Density of states near the Fermi level, change in volume per atom and substitution energy of gallium-doped crystals

Here are 7 gallium-doped crystals, each with its density of states near the Fermi level, change in volume per atom and substitution energy. The numbers come from calculations with LDA, run in the unnamed code.

\begin{tabular}{lrrrrr}
\hline
crystal & crystal structure & defect & DOS within 0.4 eV of the Fermi level (states/eV per atom) & change in volume (\%) & substitution energy (eV) \\
\hline
CoO & R-3m & Ga-doped, cell of 28 atoms & 0.801 & 1.8 & -1.55 \\
LiNiCu2 & P4/mmm & Ga-doped, cell of 32 atoms & 0.399 & 0.8 & -1.10 \\
FeNiPt2 & P4/mmm & Ga-doped, cell of 32 atoms & 1.001 & 0.8 & -0.84 \\
MnPt3 & Cu3Au type & Ga-doped, cell of 32 atoms & 0.798 & 0.2 & -0.82 \\
VZn3 & Cu3Au type & Ga-doped, cell of 32 atoms & 0.444 & 0.2 & -0.59 \\
In & fcc & Ga-doped, cell of 27 atoms & 0.421 & -1.0 & 0.18 \\
Ta2Si & Ibam & Ga-doped, −1\% biaxial strain in the (100) plane, cell of 24 atoms & 0.579 & 0.3 & 0.97 \\
\hline
\end{tabular}

The substitution energy spans a range from -1.55 eV for Ga-doped CoO to 0.97 eV for Ga-doped Ta2Si. As a rule, the change in volume per atom is smaller where the substitution energy is higher. Ga-doped Ta2Si and Ga-doped MnPt3 go against this tendency. Ga-doped Ta2Si has the higher substitution energy, 0.97 eV against -0.82 eV. Yet its change in volume per atom is larger, 0.3 % against 0.2 %.

These are neutral defects. The energies take the pure elements as the source and sink of atoms.